I ran PBEsol calculations in Quantum ESPRESSO 7.5 on 11 crystals of space group P3m1 that contain phosphorus to get their effective hole mass, effective electron mass and volume per atom. The table gives the results. The mean atomic mass is not a result of the calculations. It follows directly from the formula.

```
crystal     hole mass (mₑ)  electron mass (mₑ)  mean atomic mass (u)  volume per atom (Å³)
Ga2AsP                0.15                0.09                 61.34                21.366
Ga6As5P               0.09                0.04                 68.66                22.235
Al4GaInP6             0.36                0.34                 39.86                21.134
Al4Ga2As5P            0.21                0.10                 54.41                22.360
Al5GaAs3P3            0.28                0.36                 43.53                21.603
ScAl2Ga3P6            0.39                0.70                 41.16                21.030
GaB2As2P              0.25                0.32                 45.36                15.583
GaB2PN2               0.37                0.42                 25.06                 9.681
Al2BSbP2              0.27                0.35                 41.41                19.696
Al3AsP2               0.30                0.32                 36.30                21.222
AlB2PN2               0.37                0.40                 17.93                 9.502
```

Of all entries, Al4Ga2As5P comes out with the largest volume per atom (22.360 Å³), while AlB2PN2 has the smallest (9.502 Å³). Crystals with a higher mean atomic mass mostly have a larger volume per atom as well, though not without exceptions. GaB2As2P does not fit this: its mean atomic mass is higher than that of Al3AsP2 (45.36 u against 36.30 u), yet its volume per atom is smaller (15.583 Å³ against 21.222 Å³). Mean volume per atom: 13.616 Å³ over the 4 crystals that contain boron, 21.564 Å³ over the rest.